Crystals with the zinc-blende structure: isotopically pure lattice thermal conductivity at 300 K and shear modulus

Given below are isotopically pure lattice thermal conductivity at 300 K and shear modulus of 8 crystals with the zinc-blende structure, as calculated with r2SCAN using the unnamed plane-wave code.

```
crystal  lattice thermal conductivity at 300 K, single isotopes (W/(m K))  shear modulus (GPa)
InP                                                                  78.4                34.29
InSb                                                                 16.2                22.15
AlP                                                                 107.1                51.58
GaN                                                                 311.3               112.67
MgO                                                                 139.4                50.78
CdTe                                                                  6.6                14.08
SiGe                                                                208.8                63.85
GaAs                                                                 45.1                47.68
```

Where the shear modulus is higher, the isotopically pure lattice thermal conductivity at 300 K is usually higher as well. The trend is not followed by AlP and MgO. The shear modulus of AlP is higher (51.58 GPa, against 50.78 GPa for MgO), while the isotopically pure lattice thermal conductivity at 300 K of AlP, at 107.1 W/(m K), is lower than the 139.4 W/(m K) of MgO. GaN has the highest shear modulus in the table, at 112.67 GPa. CdTe has the lowest, at 14.08 GPa.